## Calculated minimum direct gap and mean nearest-neighbour distance of crystals that contain antimony

Using r2SCAN+SOC as implemented in the unnamed plane-wave code, we computed the minimum direct gap and mean nearest-neighbour distance of 9 crystals that contain antimony. The table below summarizes these values.

| crystal | structure | minimum direct gap (eV) | mean nearest-neighbour distance (Å) |
|---|---|---|---|
| SbF3 | Fm-3m | 3.993 | 2.44 |
| SbO2 | C2/c | 2.899 | 2.00 |
| B3SbAsP | P3m1 | 1.558 | 2.04 |
| Al2GaSb2As | Cm | 1.210 | 2.53 |
| Al2InSb2As | Cm | 0.869 | 2.57 |
| Ga3Sb2P | Imm2 | 0.415 | 2.46 |
| ZnAlSbSe | R3m | 0.398 | 2.51 |
| YPtSb | half-Heusler | 0.271 | 2.85 |
| Ga3Sb2As | Imm2 | 0.187 | 2.53 |

The mean nearest-neighbour distance ranges from 2.00 Å for SbO2 up to 2.85 Å for YPtSb. The mean nearest-neighbour distance and the minimum direct gap largely run against each other, so a larger mean nearest-neighbour distance mostly comes with a smaller minimum direct gap. An exception is Al2GaSb2As: its mean nearest-neighbour distance is larger than that of Ga3Sb2P (2.53 Å against 2.46 Å), yet its minimum direct gap is larger (1.210 eV against 0.415 eV). The mean nearest-neighbour distance of SbF3 (2.44 Å) is close to that of Ga3Sb2P (2.46 Å), whereas their minimum direct gap is clearly different (3.993 eV and 0.415 eV).